The table lists the lattice parameter a and lattice parameter b of 13 crystals of space group I2_12_12_1 that contain arsenic, calculated with MACE-MPA-0 in MACE. Unlike the other columns, the mean atomic mass requires no calculation, only the formula.

<table>
<tr><th>crystal</th><th>mean atomic mass (u)</th><th>a (Å)</th><th>b (Å)</th></tr>
<tr><td>AlGaBiAs</td><td>95.2</td><td>6.111</td><td>6.106</td></tr>
<tr><td>MgSiAsP</td><td>39.6</td><td>5.809</td><td>5.926</td></tr>
<tr><td>ZnSiSbAs</td><td>72.5</td><td>5.833</td><td>5.924</td></tr>
<tr><td>InBAsP</td><td>57.9</td><td>5.146</td><td>5.112</td></tr>
<tr><td>MgGeAsP</td><td>50.7</td><td>5.874</td><td>5.980</td></tr>
<tr><td>GaCuAsBr</td><td>72.0</td><td>5.739</td><td>5.974</td></tr>
<tr><td>GaAgAsCl</td><td>72.0</td><td>6.188</td><td>6.463</td></tr>
<tr><td>LiGaAsCl</td><td>46.8</td><td>5.907</td><td>5.981</td></tr>
<tr><td>ZnSnAsP</td><td>72.5</td><td>5.804</td><td>5.837</td></tr>
<tr><td>AlBAs2</td><td>46.9</td><td>5.303</td><td>5.522</td></tr>
<tr><td>GaAuAsCl</td><td>94.3</td><td>5.699</td><td>6.785</td></tr>
<tr><td>ZnSiAsP</td><td>49.8</td><td>5.580</td><td>5.588</td></tr>
<tr><td>CdSiAsP</td><td>61.6</td><td>5.829</td><td>5.902</td></tr>
</table>

A larger lattice parameter a generally goes with a larger lattice parameter b. The trend does not hold for ZnSiSbAs against GaAuAsCl. Although ZnSiSbAs has a larger lattice parameter a, 5.833 Å compared with 5.699 Å, its lattice parameter b of 5.924 Å is smaller than the 6.785 Å of GaAuAsCl. Another case concerns CdSiAsP and GaCuAsBr. The lattice parameter a is larger for CdSiAsP (5.829 Å versus 5.739 Å), and yet the lattice parameter b of CdSiAsP (5.902 Å) is smaller than that of GaCuAsBr (5.974 Å).